### Data set of crystals of space group Immm with mean nearest-neighbour distance and density

With GFN1-xTB in tblite, the mean nearest-neighbour distance and density were calculated for 9 crystals of space group Immm. The table collects the results. Of the listed quantities, only the mean atomic mass is not a calculated result, since the formula fixes it.

| crystal | mean nearest-neighbour distance (Å) | mean atomic mass (u) | density (g/cm³) |
|---|---|---|---|
| Ti2VC3 | 2.077 | 30.45 | 5.489 |
| Ti5CN4 | 2.077 | 30.74 | 5.468 |
| TiV2C3 | 2.060 | 30.96 | 5.795 |
| Ti2VCN2 | 1.985 | 31.12 | 5.930 |
| ZrTi4N5 | 2.079 | 35.27 | 6.270 |
| HfTi4N5 | 2.084 | 44.00 | 7.818 |
| Hf2Ti5N7 | 2.088 | 49.60 | 8.664 |
| Ag3BrCl2 | 2.781 | 79.07 | 5.745 |
| Ag8S | 2.577 | 99.45 | 8.169 |

Sorting by mean nearest-neighbour distance brings out a trend: the mean atomic mass is mostly higher where the mean nearest-neighbour distance is larger, even if not in every case. One exception is Ti2VC3: its mean nearest-neighbour distance is larger than that of Ti2VCN2 (2.077 Å against 1.985 Å), yet its mean atomic mass is lower, at 30.45 u against 31.12 u.